Calculated values of effective electron mass, effective hole mass and volume per atom across crystals that contain selenium

For 14 crystals that contain selenium, the effective electron mass, effective hole mass and volume per atom were calculated with r2SCAN+D3(BJ) using VASP, and the results are collected in the table below.

```
crystal         structure  electron mass (mₑ)  hole mass (mₑ)  volume per atom (Å³)
TiSn2Se2S4           P3m1                0.88           0.216                  22.8
MoSe2                 R3m                0.61           0.897                  20.5
W3MoTe3SeS4            Pm                0.55           1.092                  21.1
W4Se7S                R3m                0.54           0.800                  20.3
Al2SeS                R3m                0.50           0.601                  23.2
HfSnSe3S             P3m1                0.41           0.297                  24.8
Sn3Se4S2            P-3m1                0.37           0.533                  25.2
Sb2Se3               Pnma                0.37           0.536                  27.6
InSbSe                 Pm                0.36           0.857                  33.5
Sc4SbAs3Te4Se8        R3m                0.26           0.205                  25.4
Ga8Te3Se3S2            Pm                0.19           0.333                  25.9
In4Se3S             P-3m1                0.14           0.257                  28.9
ZnCd5Se3S3           P3m1                0.13           0.334                  25.7
Ga2In6Te3Se5           Pm                0.12           0.216                  30.7
```

As a rule, though not in every case, the effective electron mass is smaller where the volume per atom is larger. InSbSe and ZnCd5Se3S3 go against this tendency. InSbSe has the larger volume per atom (33.5 Å³ against 25.7 Å³), yet its effective electron mass is larger (0.36 mₑ against 0.13 mₑ).

Another such case is TiSn2Se2S4. Its volume per atom is larger than that of W4Se7S (22.8 Å³ and 20.3 Å³ respectively), yet its effective electron mass is larger (0.88 mₑ as opposed to 0.54 mₑ). Averaged over the 3 crystals that contain indium, the volume per atom is 31.0 Å³. The remaining crystals average 23.9 Å³. The volume per atom ranges from 20.3 Å³ for W4Se7S to 33.5 Å³ for InSbSe.